Set out below are the defect formation energy, outward shift of the neighbours and maximum shift of a host atom of 11 point defects in crystals that contain phosphorus. Every value was calculated with UPET, using PET-OMat-S.

```
crystal    crystal structure                                                                defect  defect formation energy (eV)  mean outward shift of neighbours (Å)  max. shift of a host atom (Å)
In2SbP                   R3m                                          Sb vacancy, cell of 27 atoms                          1.28                                  -0.3                           0.56
GaBP2                   P3m1                                    B-on-Ga antisite, cell of 36 atoms                         -0.32                                  -0.3                           0.26
AlIn2SbP2               Imm2                            In vacancy (next to 4 P), cell of 29 atoms                          3.32                                  -0.2                           0.29
GaInAsP                   Cm                             P vacancy (site 1 of 3), cell of 23 atoms                          2.09                                  -0.1                           0.43
KSnP                  P6_3mc                                          Sn vacancy, cell of 23 atoms                          2.49                                  -0.1                           0.15
TaNb2P3                P-6m2                   P vacancy (next to 3 Nb and 3 Ta), cell of 23 atoms                          4.31                                   0.0                           0.05
EuRu4P12                Im-3                                    Ru-on-P antisite, cell of 34 atoms                          2.43                                   0.0                           0.11
Al3PN2                  P3m1                             N vacancy (site 1 of 4), cell of 35 atoms                          4.85                                   0.0                           0.10
BP                      Imm2  P vacancy, −1.2% biaxial strain in the (110) plane, cell of 31 atoms                          5.54                                   0.1                           0.10
SrCaCu2P2              P-3m1                                   Ca-on-Cu antisite, cell of 24 atoms                          1.46                                   0.1                           0.31
AlP              zinc blende                                    Al-on-P antisite, cell of 32 atoms                          5.38                                   0.2                           0.20
```

In most cases, the crystal with the higher defect formation energy of a given pair is the one with the smaller maximum shift of a host atom. The tendency does not hold for the P vacancy in GaInAsP and the B-on-Ga antisite in GaBP2. Although the defect formation energy of the P vacancy in GaInAsP is higher (2.09 eV as against -0.32 eV), its maximum shift of a host atom of 0.43 Å is larger than the 0.26 Å of the B-on-Ga antisite in GaBP2. Another case of this kind concerns the In vacancy in AlIn2SbP2 and the Ru-on-P antisite in EuRu4P12. Although the defect formation energy of the In vacancy in AlIn2SbP2 is higher (3.32 eV, as opposed to 2.43 eV for the Ru-on-P antisite in EuRu4P12), its maximum shift of a host atom is larger, namely 0.29 Å against 0.11 Å.

Each defect is treated as neutral, with its energy referred to the pure elements as the source or sink of atoms.